# Crystals that contain bromine, calculated minimum direct gap, Young's modulus and effective electron mass

The following table contains calculated values of the minimum direct gap, Young's modulus and effective electron mass for 14 crystals that contain bromine. The calculations were carried out in the unnamed plane-wave code with PBE+D3(BJ). The calculations do not establish that every crystal listed can be made. Some are hypothetical and exist only on paper.

```
crystal     structure  minimum direct gap (eV)  Young's modulus (GPa)  electron mass (mₑ)
In2SbBr            Cm                      0.4                   21.0               0.212
TaAsBr8          P2/m                      0.6                   23.5               0.465
Au2BrF         I4_1md                      0.8                   14.9               0.908
SrHgPBr          Pmm2                      0.9                   33.1               0.284
Nb2SeS3Br4         Cm                      1.1                   39.4               1.290
Al2PBrCl2        P2/m                      1.9                   18.8               0.558
Sc2H3Br3          R32                      2.1                   90.6               0.853
Bi2I5Br            Cm                      2.2                   14.7               0.388
Cd2BrCl3         P3m1                      2.9                   24.6               0.347
CaCdBr4          P2/m                      3.0                   21.6               0.373
Sc2Br3F3           R3                      3.2                   21.2               2.937
Zn2BrCl3         P3m1                      3.2                   29.3               0.347
Mg2BrCl3         P3m1                      4.6                   30.7               0.359
Ca2BrCl3         P3m1                      5.3                   23.2               1.014
```

In this set of crystals, the minimum direct gap shows no clear dependence on the Young's modulus. Sc2H3Br3 is found to have the highest Young's modulus in the table (90.6 GPa), while Bi2I5Br has the lowest (14.7 GPa).